I ran PBEsol calculations in the unnamed plane-wave code for 8 crystals that contain indium and collected their maximum atomic spin moment and bulk modulus in the table below.

| crystal | structure | max. spin moment of an atom (μB) | bulk modulus (GPa) |
|---|---|---|---|
| GdIn3 | Cu3Au type | 7.0 | 60.81 |
| TmInAg2 | Heusler | 1.4 | 76.46 |
| TmInFe2 | Heusler | 2.2 | 89.90 |
| TmInAu2 | Heusler | 1.4 | 91.84 |
| Ba2InOsO6 | Fm-3m | 1.3 | 158.94 |
| AlIn2Fe3Co6 | Immm | 2.8 | 192.66 |
| In2Co6CN | Fm-3m | 0.7 | 228.30 |
| InFe3C | Pm-3m | 1.1 | 229.50 |

On the whole, the maximum atomic spin moment is smaller where the bulk modulus is higher. AlIn2Fe3Co6 and TmInAg2 go against this. AlIn2Fe3Co6 has the higher bulk modulus of the two, 192.66 GPa compared with 76.46 GPa, but its maximum atomic spin moment, 2.8 μB, is larger than the 1.4 μB of TmInAg2. I get the largest maximum atomic spin moment for GdIn3, at 7.0 μB, and the smallest maximum atomic spin moment for In2Co6CN, at 0.7 μB. These are calculated results only. They do not show whether all the crystals can be made, and some have never existed except on paper.